The table lists the maximum zone-centre phonon frequency without LO shift, density of states near the Fermi level and lattice parameter c of 16 crystals of the WC type, calculated with PBE in CP2K 2026.2.

| crystal | max. phonon at Γ, no LO shift (cm⁻¹) | DOS within 0.2 eV of the Fermi level (states/eV per atom) | c (Å) |
|---|---|---|---|
| AlIn | 191.4 | 0.46 | 5.18 |
| HfAl | 292.3 | 1.09 | 4.83 |
| ZnAl | 212.4 | 0.34 | 4.70 |
| NbAl | 327.3 | 0.70 | 4.65 |
| AlAg | 247.7 | 0.24 | 4.45 |
| ZnIn | 154.2 | 0.40 | 4.33 |
| LiPd | 391.3 | 0.33 | 4.19 |
| YTe | 171.1 | 1.33 | 4.04 |
| AlPt | 310.8 | 0.27 | 3.97 |
| AlRu | 379.5 | 0.56 | 3.90 |
| WSi | 394.2 | 0.32 | 3.51 |
| WN | 454.3 | 0.51 | 2.90 |
| TaN | 531.5 | 0.03 | 2.89 |
| NbN | 514.1 | 0.12 | 2.88 |
| VN | 580.9 | 0.17 | 2.65 |
| CrN | 575.1 | 0.73 | 2.59 |

- The maximum zone-centre phonon frequency without LO shift and the lattice parameter c tend to change in opposite directions: crystals with a higher maximum zone-centre phonon frequency without LO shift mostly have a smaller lattice parameter c.
- The trend is broken by HfAl and ZnIn. With 292.3 cm⁻¹, HfAl has a higher maximum zone-centre phonon frequency without LO shift than ZnIn with 154.2 cm⁻¹, but the lattice parameter c of HfAl (4.83 Å) is larger than that of ZnIn (4.33 Å).
- In the series VN 580.9 cm⁻¹, NbN 514.1 cm⁻¹, TaN 531.5 cm⁻¹, one element is replaced by the next one down its group, but the maximum zone-centre phonon frequency without LO shift does not change in one direction throughout.
- The maximum zone-centre phonon frequency without LO shift is highest for VN (580.9 cm⁻¹) and lowest for ZnIn (154.2 cm⁻¹).
- Of the crystals in the table, 5 contain nitrogen. Their mean maximum zone-centre phonon frequency without LO shift is 531.2 cm⁻¹, while that of the others is 279.3 cm⁻¹.